Below you will find 7 silver-doped crystals that contain germanium, together with their distance to the site's neighbours, change in volume per atom and maximum gap near the Fermi level. These numbers were calculated using VASP 6.6.1 and PBEsol.

```
crystal     crystal structure                                                               defect  mean distance to neighbours (Å)  change in volume (%)  max. gap near the Fermi level (eV)
ZrPtGe           half-Heusler                                           Ag-doped, cell of 24 atoms                             2.69                   0.6                                1.06
MgGeAs2                 I-42d                                           Ag-doped, cell of 40 atoms                             2.55                  −0.5                                0.47
MgZnGeSnO6                 R3                                           Ag-doped, cell of 40 atoms                             2.25                   2.1                                1.07
Ga2CdGeN4                 I-4  Ag-doped, +1.5% biaxial strain in the (001) plane, cell of 32 atoms                             2.22                   0.0                                0.50
GeO2                 I4_1/amd                                           Ag-doped, cell of 30 atoms                             2.02                   2.8                                1.08
Si3GeO8                  Cmmm                                           Ag-doped, cell of 24 atoms                             2.00                   5.6                                2.08
SiGeO4                 C222_1                                           Ag-doped, cell of 24 atoms                             1.95                   4.5                                1.74
```

The largest maximum gap near the Fermi level in this table is that of Ag-doped Si3GeO8, 2.08 eV, while the smallest is that of Ag-doped MgGeAs2, 0.47 eV. Sorting the table by maximum gap near the Fermi level puts the crystals in precisely the same order as sorting it by change in volume per atom. If we pick out the 4 crystals that contain oxygen, their average maximum gap near the Fermi level is 1.49 eV. For the others, it is 0.68 eV.